Here we turn to 6 crystals of space group I422. Their density of states near the Fermi level and lattice parameter a, as listed in the table, come from calculations with PBEsol performed in SIESTA 5.4.2. Unlike the other columns, the mean atomic mass requires no calculation, since it is fixed by the formula.

| crystal | mean atomic mass (u) | DOS within 0.2 eV of the Fermi level (states/eV per atom) | a (Å) |
|---|---|---|---|
| HgPtPb4 | 204.08 | 0.39 | 7.38 |
| CoAuPb4 | 180.78 | 0.81 | 7.05 |
| NiAuPb4 | 180.74 | 0.55 | 7.09 |
| Zr4CoHg | 104.07 | 1.24 | 6.70 |
| Zr4CoAu | 103.47 | 1.24 | 6.60 |
| Zr4CoCu | 81.23 | 1.12 | 6.47 |

Within this set, HgPtPb4 shows the largest lattice parameter a and Zr4CoCu the smallest. Where the lattice parameter a is larger, the mean atomic mass is usually higher too. The tendency is not without exceptions. Thus NiAuPb4 has a larger lattice parameter a than CoAuPb4 (7.09 Å against 7.05 Å), yet its mean atomic mass is lower: 180.74 u compared with 180.78 u.